Electron affinity and ionisation energy of films with (110) faces

Listed here are 9 films with (110) faces, each with its electron affinity and ionisation energy as calculated in GPAW at the LDA level. Before these calculations, all structures were relaxed with PBE.

```
crystal,crystal structure,film,electron affinity (eV),ionisation energy (eV)
SiSe2(110),I-42d,8.5 Å,4.548,6.3
NbP(110),I4_1md,14.2 Å,4.186,4.2
SiC(110),zinc blende,"7.8 Å, H-capped",3.271,5.3
InAs(110),zinc blende,17.5 Å,4.818,5.0
VNiSi(110),half-Heusler,7.8 Å,5.028,5.1
ZnS(110),zinc blende,7.7 Å,4.083,6.3
GaSb(110),zinc blende,6.6 Å,4.765,4.8
Sn(110),diamond,"9.4 Å, H-capped",4.533,4.7
GaCuSe2(110),I-42d,6.0 Å,4.833,5.6
```

VNiSi(110) shows the largest electron affinity in this set, 5.028 eV, and SiC(110) the smallest, 3.271 eV. The ionisation energy does not follow the electron affinity in any recognisable pattern across this set. Although the electron affinity of SiSe2(110) (4.548 eV) is almost equal to that of Sn(110) (4.533 eV), the two crystals differ markedly in ionisation energy: 6.3 eV against 4.7 eV.